# Elemental crystals: volume per atom and density

The following table gives calculated volume per atom and density for 18 elemental crystals. The calculations used EAM and were carried out with LAMMPS.

| crystal | structure | volume per atom (Å³) | density (g/cm³) |
|---|---|---|---|
| Cu | Cmcm | 12.4 | 8.5 |
| Ag | Cmcm | 18.2 | 9.8 |
| Nb | fcc | 18.0 | 8.6 |
| Pt | bcc | 15.1 | 21.5 |
| Ag | P6/mmm | 17.7 | 10.1 |
| Nb | Fd-3m | 19.3 | 8.0 |
| Ta | P4_2/mnm | 18.2 | 16.5 |
| Nb | P6/mmm | 18.5 | 8.3 |
| Mg | P6_3/mmc | 22.7 | 1.8 |
| Nb | Fddd | 18.3 | 8.4 |
| Co | I4/mmm | 11.2 | 8.8 |
| Cu | R-3m | 11.8 | 9.0 |
| Mg | hcp | 23.1 | 1.7 |
| Zr | P6/mmm | 23.4 | 6.5 |
| Mg | C2/m | 22.7 | 1.8 |
| Ag | P6_3/mmc | 17.2 | 10.4 |
| Ni | R-3m | 10.9 | 8.9 |
| Ag | hcp | 17.0 | 10.5 |

Values of the volume per atom lie between 10.9 Å³, for Ni, and 23.4 Å³, for Zr. Across the table, the density mostly falls as the volume per atom rises, though not in every case. One case that departs from this is Ta, whose volume per atom of 18.2 Å³ exceeds the 11.2 Å³ of Co, while its density of 16.5 g/cm³ is higher than the 8.8 g/cm³ of Co. Density is the mean atomic mass divided by the volume per atom. For Ta the first is 181 u and for Co it is 59 u, and this heavier average mass makes Ta denser than Co despite its larger volume per atom. The 3 crystals that contain magnesium have a mean volume per atom of 22.8 Å³, compared with 16.5 Å³ for the others.